Results for crystals that contain yttrium: mean nearest-neighbour distance and density

We calculated the mean nearest-neighbour distance and density of 15 crystals that contain yttrium with PET-OMat-S, using UPET. The values are collected below. The mean atomic mass is not a calculated result. It follows from the formula.

| crystal | mean atomic mass (u) | mean nearest-neighbour distance (Å) | density (g/cm³) |
|---|---|---|---|
| La2YTi3O9 (P-3m1) | 43.62 | 2.12 | 5.92 |
| YScIn2N4 (P3m1) | 52.44 | 2.17 | 5.36 |
| YZr4O10 (I4/m) | 40.92 | 2.22 | 5.88 |
| Y3Sc2AlN6 (P2/m) | 38.97 | 2.28 | 5.10 |
| YSc4N5 (R-3m) | 33.88 | 2.29 | 4.63 |
| YSc2In3N6 (Cm) | 50.61 | 2.30 | 6.55 |
| Y2CuSnS6 (P-6m2) | 55.24 | 2.48 | 3.83 |
| YAuS2 (P3m1) | 87.50 | 2.57 | 5.89 |
| Y2Zn17 (R-3m) | 67.86 | 2.63 | 6.99 |
| TbYNi4 (F-43m) | 80.43 | 2.68 | 8.72 |
| RbYAl8 (C2/m) | 39.02 | 2.77 | 2.95 |
| Y4BiSbS3 (P-6m2) | 86.95 | 2.83 | 5.11 |
| CeYAl4 (F-43m) | 56.16 | 2.96 | 4.49 |
| YAu2 (I4/mmm) | 160.95 | 3.01 | 12.60 |
| Y4Sb2Te3 (P-43m) | 109.10 | 3.04 | 4.40 |

The mean atomic mass mostly follows the mean nearest-neighbour distance. A crystal whose mean nearest-neighbour distance is larger usually also has a higher mean atomic mass. An exception appears with YSc4N5, whose mean nearest-neighbour distance of 2.29 Å exceeds that of La2YTi3O9 (2.12 Å). Its mean atomic mass, 33.88 u, is nevertheless lower than that of La2YTi3O9, 43.62 u.